## Point defects in crystals that contain titanium and their calculated substitution energy and maximum atomic spin moment

I used VASP 6.6.1 with rev-vdW-DF2 to calculate the substitution energy and maximum atomic spin moment of 8 point defects in crystals that contain titanium, and the table lists the results.

```
crystal     crystal structure                      defect  substitution energy (eV)  max. spin moment of an atom (μB)
TiMoTeS3                 P3m1  Sb-doped, cell of 24 atoms                      3.74                              0.14
TiPtS4                  P-3m1  Fe-doped, cell of 24 atoms                      3.63                              1.40
TiMoTe2S2               P-6m2  In-doped, cell of 24 atoms                      3.36                              0.18
TiMoS4                  P-6m2  Fe-doped, cell of 24 atoms                      2.71                              0.94
TiCl3                P6_3/mcm  Mn-doped, cell of 24 atoms                      2.14                              4.26
HfTiS4                   P3m1   V-doped, cell of 24 atoms                      1.71                              0.90
TiTe2               CdI2 type   V-doped, cell of 27 atoms                      1.31                              1.36
TiPtTe2Se2              P-3m1  Rh-doped, cell of 24 atoms                     -0.17                              0.00
```

The maximum atomic spin moment does not follow the substitution energy in any evident way here. Mn-doped TiCl3 has the largest maximum atomic spin moment in the table, at 4.26 μB, while Rh-doped TiPtTe2Se2 has the smallest, at 0.00 μB.